The table lists the maximum atomic spin moment and density of states near the Fermi level of 13 point defects in crystals that contain cobalt. All values were calculated with r2SCAN+rVV10 in the unnamed plane-wave code. All structures had already been relaxed with r2SCAN. This is a different method from the one used for the values.

```
crystal    crystal structure                                      defect  max. spin moment of an atom (μB)  DOS within 0.4 eV of the Fermi level (states/eV per atom)
CoPt                  P4/mmm                  Al-doped, cell of 32 atoms                              2.23                                                        0.7
Co3Mo               P6_3/mmc                   W-doped, cell of 24 atoms                              0.83                                                        0.7
CoCu2Ag                 P3m1                                    11.1% Fe                              3.16                                                        0.5
TiCoF6                 Fm-3m                 F vacancy, cell of 31 atoms                              2.54                                                        0.4
Co2B                  I4/mcm                                       25% P                              1.32                                                        0.8
VAlCo2               Heusler                 V vacancy, cell of 31 atoms                              1.05                                                        0.5
TaNb2Co3              P4/mmm                   W-doped, cell of 24 atoms                              1.73                                                        0.5
Co5Ni4                I4/mmm  close pair of Au dopants, cell of 27 atoms                              2.01                                                        0.9
Co                       hcp                  Sb-doped, cell of 36 atoms                              1.87                                                        0.8
FeCo3                 P4/mmm                  Pt-doped, cell of 32 atoms                              2.92                                                        0.7
CoSi               CsCl type                  In-doped, cell of 32 atoms                              0.92                                                        0.5
Ga5Fe3Co8               R-3m  Fe vacancy (site 1 of 2), cell of 47 atoms                              2.99                                                        0.6
TiCo               CsCl type    far pair of Fe dopants, cell of 32 atoms                              1.44                                                        0.6
```

Among these crystals, the maximum atomic spin moment is largest for CoCu2Ag with 11.1% Fe (3.16 μB). It is smallest for W-doped Co3Mo (0.83 μB). Sorting these crystals by maximum atomic spin moment gives no clear pattern in the density of states near the Fermi level.